The table below gives calculated values of the electron affinity, band gap and ionisation energy for 13 films with (001) faces. All calculations used PBEsol as implemented in GPAW. Prior to these calculations, all structures were relaxed with PBE.

| crystal | crystal structure | film | electron affinity (eV) | band gap (eV) | ionisation energy (eV) |
|---|---|---|---|---|---|
| Na3HF2(001) | C2/m | 12.7 Å | 0.704 | 3.89 | 4.6 |
| BaF2(001) | Pnma | 16.0 Å | 0.871 | 5.94 | 6.8 |
| SnF2(001) | P4_12_12 | 10.6 Å | 2.471 | 3.17 | 5.6 |
| MgS(001) | rock salt | 10.4 Å | 2.763 | 2.86 | 5.6 |
| MgC2(001) | I4/mmm | 5.6 Å | 3.597 | 3.28 | 6.9 |
| SiGe6(001) | C2/m | 9.2 Å, H-capped | 3.658 | 0.70 | 4.4 |
| PbS(001) | rock salt | 15.1 Å | 3.711 | 0.75 | 4.5 |
| TiO2(001) | P4_2/mnm | 4.5 Å | 4.114 | 1.34 | 5.5 |
| LiO2(001) | Pnnm | 5.3 Å | 4.258 | 0.36 | 4.6 |
| ZnWO4(001) | P2/c | 5.0 Å | 4.324 | 3.59 | 7.9 |
| LiInO2(001) | I4_1/amd | 9.5 Å | 4.348 | 0.93 | 5.3 |
| Zr3Ti3Se4O8(001) | – | 8 Å, Se at the surface | 5.212 | 0.99 | 6.2 |
| GeO2(001) | P4_2/mnm | 7.3 Å | 6.628 | 0.27 | 6.9 |

With few exceptions, the electron affinity is smaller where the band gap is larger. One departure from this trend involves ZnWO4(001) and SiGe6(001): although the band gap of ZnWO4(001) is larger (3.59 eV versus 0.70 eV), its electron affinity, 4.324 eV, is larger than that of SiGe6(001), 3.658 eV. The 3 crystals that contain fluorine have a mean electron affinity of 1.349 eV, compared with 4.261 eV for the rest. At 6.628 eV, the electron affinity of GeO2(001) is the largest in the table. That of Na3HF2(001), 0.704 eV, is the smallest.